# Calculated static permittivity and density of crystals that contain germanium

This table brings together the static permittivity and density of 15 crystals that contain germanium. The numbers come from calculations with r2SCAN+D3(BJ)-ATM in the unnamed code. The column with the mean atomic mass needs no calculation, since it follows from the chemical formula.

| crystal | static relative permittivity | density (g/cm³) | mean atomic mass (u) |
|---|---|---|---|
| Si3GeO8 (P1) | 4 | 2.3 | 24 |
| SiGeO4 (P1) | 4 | 2.6 | 27 |
| HfGeO4 (F-43m) | 4 | 3.5 | 53 |
| GeO2 (I-42d) | 5 | 3.7 | 35 |
| GeSnS4 (I4_1/a) | 9 | 3.6 | 53 |
| GeSn3S8 (I-42m) | 10 | 3.8 | 57 |
| MgGeO3 (R-3) | 10 | 5.0 | 29 |
| Mg2SiGeP4 (I-4) | 10 | 2.7 | 34 |
| Zn2SiGeP4 (I-4) | 12 | 3.8 | 44 |
| GeO2 (rutile) | 13 | 6.3 | 35 |
| GeO2 (Pbcn) | 13 | 6.4 | 35 |
| Zr2SiGeO8 (I-4m2) | 14 | 5.0 | 34 |
| ZnGeO3 (R-3) | 14 | 6.3 | 37 |
| Ge3N4 (Fd-3m) | 15 | 6.6 | 39 |
| MgGeO3 (Cmcm) | 19 | 5.3 | 29 |

Crystals with a higher density mostly have a higher static permittivity as well, though the trend is not strict. Compare GeO2 (I-42d) with Mg2SiGeP4: the density is higher for GeO2 (I-42d) (3.7 g/cm³ against 2.7 g/cm³), while the static permittivity is lower (5 against 10).